For 17 films that contain zinc, the table gives the mean nearest-neighbour distance, work function and band gap. These are calculated values, obtained with r2SCAN in the unnamed code.

| crystal | crystal structure | film | mean nearest-neighbour distance (Å) | work function (eV) | band gap (eV) |
|---|---|---|---|---|---|
| SrZn2Ag(110) | P4/mmm | 12.1 Å | 2.8124 | 2.92 | 0.0 |
| Lu4Zn2CuIr(10-10) | R-3m | 4.1 Å | 2.7259 | 3.19 | 0.0 |
| Y2ZnPt(110) | P4/mmm | 10.1 Å | 2.9070 | 3.38 | 0.0 |
| Zr6ZnSb2(10-10) | P-62m | 19.8 Å | 2.8517 | 3.65 | 0.0 |
| Zn5Au(10-10) | P-62m | 16.5 Å | 2.6412 | 3.83 | 0.0 |
| ScZnPd(100) | Cmcm | 8.5 Å | 2.6468 | 3.99 | 0.0 |
| Zn2Al7(10-10) | P-31m | 16.9 Å | 2.7368 | 4.11 | 0.0 |
| Hf4ZnAu(110) | – | 9 Å, Zn at the surface | 2.8634 | 4.14 | 0.0 |
| Zn2Ag(10-10) | P6_3/mmc | 8.8 Å | 2.5722 | 4.27 | 0.0 |
| Zn5Ga5Cu3Ag2Ir5(100) | – | 10 Å, Ag at the surface | 2.5796 | 4.51 | 0.0 |
| ZnGaCuIr(100) | I-4m2 | 9.5 Å | 2.5357 | 4.53 | 0.0 |
| Sr3Zn3Au11Pt4(100) | – | 11 Å, Pt at the surface | 2.7252 | 4.75 | 0.0 |
| ZnP2(010) | Pna2_1 | 10.2 Å | 2.2265 | 4.80 | 0.0 |
| ZnCuAgPt(110) | – | 9 Å, Ag at the surface | 2.5959 | 4.85 | 0.0 |
| Zn2Cu2AgPdPt2(110) | – | 9 Å, Pd at the surface | 2.5900 | 4.90 | 0.0 |
| MgZn4O5(100) | C2/m | 8.7 Å | 1.9759 | 4.91 | 0.0 |
| MgZnO2(100) | Cmmm | 7.8 Å | 1.8930 | 6.05 | 0.0 |

The largest mean nearest-neighbour distance in the table belongs to Y2ZnPt(110), at 2.9070 Å. At the other end, MgZnO2(100) has the smallest mean nearest-neighbour distance, at 1.8930 Å. Crystals with a larger work function tend to have a smaller mean nearest-neighbour distance, though the trend has exceptions. The trend does not hold for Hf4ZnAu(110) compared with Lu4Zn2CuIr(10-10). Although Hf4ZnAu(110) has the larger work function, 4.14 eV against 3.19 eV, its mean nearest-neighbour distance of 2.8634 Å is larger than the 2.7259 Å of Lu4Zn2CuIr(10-10). With a work function of 4.85 eV, ZnCuAgPt(110) is close to MgZn4O5(100) at 4.91 eV. Their mean nearest-neighbour distances are not close, though, at 2.5959 Å and 1.9759 Å.